# Computed density of states near the Fermi level, surface energy and net spin moment per atom of selected films that contain iron

For 12 films that contain iron, the density of states near the Fermi level, surface energy and net spin moment per atom were calculated with PBEsol, using VASP, and are listed in the table.

| crystal | crystal structure | film | DOS within 0.2 eV of the Fermi level (states/eV per atom) | surface energy (J/m²) | net moment per atom (μB) |
|---|---|---|---|---|---|
| Fe3NiPdPt(010) | Amm2 | 3.7 Å | 0.870 | 2.338 | 1.776 |
| Mn2Fe3(001) | C2/m | 8.8 Å | 1.163 | 3.013 | 2.062 |
| Fe2Co5(100) | C2/m | 8.1 Å | 0.923 | 2.713 | 1.954 |
| MgFeO2(11-20) | R-3m | 8.9 Å | 0.204 | 1.650 | 1.000 |
| Fe2Ni5(100) | C2/m | 5.0 Å | 1.215 | 2.631 | 1.281 |
| FeSn(10-10) | P6/mmm | 12.0 Å | 0.792 | 1.349 | 0.983 |
| FeO(101) | P4_2/mmc | 9.7 Å | 0.768 | 0.703 | 1.280 |
| MgFeCuMo(110) | P4mm | 5.6 Å | 1.099 | 1.894 | 0.562 |
| CsFe2SiAs(100) | I4mm | 7.3 Å | 0.844 | 0.854 | 0.691 |
| Fe2NiRu(110) | P4/mmm | 8.4 Å | 1.340 | 2.266 | 1.204 |
| Fe2PdPt(100) | I4/mmm | 3.8 Å | 0.955 | 2.230 | 1.739 |
| FeTe2(001) | Pnnm | 9.6 Å | 0.607 | 1.108 | 0.265 |

- The surface energy ranges from 0.703 J/m² for FeO(101) to 3.013 J/m² for Mn2Fe3(001).
- On the whole, the net spin moment per atom and the surface energy rise together: a larger net spin moment per atom mostly goes with a higher surface energy.
- One exception is FeO(101). Its net spin moment per atom of 1.280 μB is larger than the 0.562 μB of MgFeCuMo(110), but its surface energy, 0.703 J/m², is lower than that of MgFeCuMo(110), 1.894 J/m².
- Compare Fe2Ni5(100) (net spin moment per atom 1.281 μB, surface energy 2.631 J/m²) with FeO(101) (net spin moment per atom 1.280 μB, surface energy 0.703 J/m²): the first property is nearly equal, the second is not.